# Crystals of four elements and their calculated density and mean nearest-neighbour distance

Listed below are the density and mean nearest-neighbour distance of 8 crystals of four elements, as calculated in VASP 6.6.1 with PBEsol. Unlike the other columns, the mean atomic mass is not calculated but is determined by the formula alone.

```json
[
  {"crystal": "GeSn3TeSe3 (Cm)", "mean atomic mass (u)": 99, "density (g/cm³)": 6.14, "mean nearest-neighbour distance (Å)": 2.820},
  {"crystal": "ZnPb2SeS2 (P3m1)", "mean atomic mass (u)": 104, "density (g/cm³)": 7.49, "mean nearest-neighbour distance (Å)": 2.781},
  {"crystal": "Al3NiPtRu (C2/m)", "mean atomic mass (u)": 73, "density (g/cm³)": 9.23, "mean nearest-neighbour distance (Å)": 2.547},
  {"crystal": "Cu5IrWMo (Amm2)", "mean atomic mass (u)": 99, "density (g/cm³)": 12.71, "mean nearest-neighbour distance (Å)": 2.538},
  {"crystal": "Ga2In2SbAs3 (Pm)", "mean atomic mass (u)": 89, "density (g/cm³)": 5.53, "mean nearest-neighbour distance (Å)": 2.520},
  {"crystal": "Al7As2P3N2 (Imm2)", "mean atomic mass (u)": 33, "density (g/cm³)": 3.11, "mean nearest-neighbour distance (Å)": 2.210},
  {"crystal": "LuScGaN3 (I4mm)", "mean atomic mass (u)": 55, "density (g/cm³)": 8.04, "mean nearest-neighbour distance (Å)": 2.145},
  {"crystal": "VSi5SnC5 (Cm)", "mean atomic mass (u)": 31, "density (g/cm³)": 4.31, "mean nearest-neighbour distance (Å)": 1.941}
]
```

Of the crystals in the table, GeSn3TeSe3 has the largest mean nearest-neighbour distance (2.820 Å) and VSi5SnC5 the smallest (1.941 Å). A tendency can be observed for the mean nearest-neighbour distance to be larger in crystals whose mean atomic mass is higher, though not without exceptions. The tendency does not hold for ZnPb2SeS2 and GeSn3TeSe3. The mean atomic mass is 104 u for ZnPb2SeS2 and 99 u for GeSn3TeSe3, but the mean nearest-neighbour distance of ZnPb2SeS2, 2.781 Å, is smaller than the 2.820 Å of GeSn3TeSe3.